Surface energy and mean nearest-neighbour distance of films with (11-20) faces: calculated values

The table lists the surface energy and mean nearest-neighbour distance of 10 films with (11-20) faces, as calculated at the SevenNet-l3i5 level with SevenNet.

| crystal | crystal structure | film | surface energy (J/m²) | mean nearest-neighbour distance (Å) |
|---|---|---|---|---|
| AlInSbN(11-20) | P3m1 | 5.8 Å | 0.32 | 2.115 |
| SrAl2GaAs(11-20) | P3m1 | 4.2 Å | 0.52 | 2.643 |
| ZrSiC2(11-20) | P6_3mc | 5.0 Å | 1.12 | 1.939 |
| LiCoO2(11-20) | R-3m | 4.2 Å | 1.19 | 1.861 |
| FePd(11-20) | R-3m | 6.7 Å | 1.56 | 2.496 |
| FeNiCu(11-20) | P3m1 | 3.7 Å | 1.68 | 2.311 |
| TiMoN2(11-20) | P-6m2 | 8.5 Å | 1.87 | 2.074 |
| Ti2NO(11-20) | R-3m | 7.5 Å | 1.90 | 2.016 |
| Fe(11-20) | hcp | 6.1 Å | 2.29 | 2.298 |
| CrNi3(11-20) | P-6m2 | 4.9 Å | 2.55 | 2.407 |

The largest mean nearest-neighbour distance in the table is found for SrAl2GaAs(11-20) (2.643 Å), and the smallest for LiCoO2(11-20) (1.861 Å). Within this table, the surface energy shows no recognisable trend with the mean nearest-neighbour distance.